Using the unnamed code, I obtained the Young's modulus and lattice parameter a of 14 crystals of the CdI2 type at the PBEsol level. These calculated values are listed in the table.

```
crystal  Young's modulus (GPa)  a (Å)
LiCu2                       98  2.525
NbMo2                      270  4.475
LiAu2                       79  2.823
Cu2Ir                      257  2.629
Ga2Au                       72  3.182
Nb2Si                      119  3.340
Ta2Nb                      168  4.638
TaRe2                      372  4.412
RhRu2                      506  2.666
PdTe2                       77  4.035
Hf2C                       179  3.250
LiAg2                       71  2.835
TaMo2                      283  4.469
W2C                        426  3.032
```

I find the largest lattice parameter a for Ta2Nb (4.638 Å) and the smallest lattice parameter a for LiCu2 (2.525 Å). Knowing the lattice parameter a of a crystal here gives no clear indication of its Young's modulus. The crystals Cu2Ir and RhRu2 have nearly the same lattice parameter a, 2.629 Å and 2.666 Å, yet their Young's moduli differ clearly, 257 GPa against 506 GPa. The series LiCu2 2.525 Å, LiAg2 2.835 Å, LiAu2 2.823 Å differs only in one element, taken down a group, but the lattice parameter a shows no steady trend along it.